Calculated transverse speed of sound, shear modulus, minimum direct gap and formation energy of crystals that contain tantalum

Here you find 11 crystals that contain tantalum with their transverse speed of sound, shear modulus, minimum direct gap and formation energy, all calculated with r2SCAN using VASP.

| crystal | transverse speed of sound (km/s) | shear modulus (GPa) | minimum direct gap (eV) | formation energy (eV/atom) |
|---|---|---|---|---|
| Ba2TaAlO6 (P4/mmm) | 4.0 | 117.5 | 1.70 | -3.2863 |
| Ta2O5 (Pmmn) | 2.9 | 62.6 | 3.41 | -3.1008 |
| KTaO3 (cubic perovskite) | 4.4 | 135.0 | 3.24 | -2.9537 |
| TaNbIn2O8 (P2) | 3.2 | 72.5 | 4.06 | -2.6072 |
| CaTaNO2 (P4/mmm) | 4.3 | 128.2 | 0.86 | -2.5593 |
| TaAlPb2O6 (P4/mmm) | 3.5 | 118.0 | 1.86 | -2.4993 |
| KTaO2 (P6_3/mmc) | 3.5 | 103.8 | 1.51 | -2.3128 |
| Mg2TaSb3O12 (Cmm2) | 4.1 | 106.2 | 2.62 | -2.3082 |
| TaPbAsO6 (P312) | 2.6 | 49.6 | 1.97 | -2.0689 |
| TaPbNO2 (P4/mmm) | 3.3 | 118.9 | 0.87 | -1.7636 |
| TaFeSb (half-Heusler) | 2.9 | 98.1 | 1.72 | -0.1947 |

On the whole, shear modulus rises with transverse speed of sound in this table, though not in every case. Compare Mg2TaSb3O12 with TaPbNO2: with transverse speed of sound values of 4.1 km/s and 3.3 km/s, the transverse speed of sound of Mg2TaSb3O12 is higher. Its shear modulus, however, is lower, at 106.2 GPa against 118.9 GPa. A mean transverse speed of sound of 3.1 km/s holds for the 3 crystals that contain lead, and one of 3.7 km/s for all others.